### Calculated band gaps for crystals that contain lithium

For 13 crystals that contain lithium, I give the band gaps below. These are calculated values, obtained with PW91 as implemented in Elk 10.4.9. All calculations start from structures relaxed with PBE. I took the mean atomic mass from the formula, not from the calculations.

```
crystal        structure  mean atomic mass (u)  band gap (eV)
LiBeP             P4/nmm                  15.6          1.204
LiMgP             P4/nmm                  20.7          1.571
KLi2AgF4             I-4                  29.6          2.662
LiGaS2               R3m                  35.2          1.251
LiAgF2             I-42d                  38.2          1.346
Na4LiBr5          I4/mmm                  49.8          4.061
LiMgSn      half-Heusler                  50.0          0.000
LiMgSb      half-Heusler                  51.0          0.000
LiTi4CuAg2          P4mm                  59.7          0.000
BaLiAs             P-6m2                  73.1          0.632
LiMgHg      half-Heusler                  77.3          0.000
LiMgBi      half-Heusler                  80.1          0.000
BaLiBi             P-6m2                 117.8          0.398
```

I see a tendency for a larger band gap to go with a lower mean atomic mass. It is not without exceptions. Compare Na4LiBr5 with LiBeP: Na4LiBr5 has the larger band gap (4.061 eV versus 1.204 eV), but a mean atomic mass (49.8 u) that is higher than that of LiBeP (15.6 u). BaLiAs compared with LiMgSn is a further case. Its band gap is larger (0.632 eV vs. 0.000 eV), and its mean atomic mass is nevertheless higher (73.1 u vs. 50.0 u). Mean band gap: 0.314 eV for the 5 crystals that contain magnesium, 1.444 eV for all others.